# Crystals of space group R3m and their calculated bulk modulus and volume per atom

For 15 crystals of space group R3m, the table reports bulk modulus and volume per atom as obtained from calculations with PET-OMAD-S. These calculations were carried out in UPET.

```
crystal	bulk modulus (GPa)	volume per atom (Å³)
ScVNO	210.72	9.68
NaMoSO	97.51	13.34
Li4Ga2CdPd	57.03	14.79
MgZn3HgS5	66.40	21.00
Ga7As5P2	67.37	21.93
ZnAl4As4S	67.64	22.22
Mg4CdS5	56.55	22.99
Si5Sn2	67.79	23.60
ScCdPS	64.28	24.95
ZnHgSe2	54.85	25.44
AlInAs2	59.60	25.48
Cd2SeS	55.03	26.39
NbAu3Se3S	37.10	26.84
GaIn4As5	53.49	27.19
Li3NbTe3S	8.98	31.73
```

Where the volume per atom is larger, the bulk modulus is usually lower. Si5Sn2 runs against this tendency when compared with Li4Ga2CdPd. Its volume per atom is larger, with 23.60 Å³ as opposed to 14.79 Å³. Its bulk modulus, however, is higher, with 67.79 GPa as opposed to 57.03 GPa. Li3NbTe3S shows the largest volume per atom in the table, with 31.73 Å³. ScVNO lies at the other end, with 9.68 Å³.